# Crystals that contain titanium: degree of spin polarisation near the Fermi level and density of states near the Fermi level

This table gives degree of spin polarisation near the Fermi level and density of states near the Fermi level for 6 crystals that contain titanium. Calculations done in VASP 6.6.1 at the optB88-vdW level. Relaxation was done separately, with PBE. Mean atomic mass was taken from the chemical formula. No calculation involved.

| crystal | structure | mean atomic mass (u) | degree of spin polarisation (%) | DOS within 0.2 eV of the Fermi level (states/eV per atom) |
|---|---|---|---|---|
| Ca3TiAs2C | P-6m2 | 47 | 8.6 | 0.6 |
| Sr2TiRuO6 | P4/mmm | 42 | 20.6 | 0.4 |
| Ti2Co3Ag | R-3m | 63 | 39.2 | 1.6 |
| SrHfTi2O6 | R32 | 46 | 48.0 | 0.4 |
| KTi2FeO6 | P4/mmm | 29 | 91.4 | 0.2 |
| TiFeO3 | R-3 | 30 | 100.0 | 0.5 |

Trend: higher mean atomic mass, lower degree of spin polarisation near the Fermi level. It holds for most rows, not all. One case that does not fit: Ti2Co3Ag against Ca3TiAs2C. The mean atomic mass of Ti2Co3Ag is higher (63 u against 47 u). Its degree of spin polarisation near the Fermi level is higher (39.2 % against 8.6 %).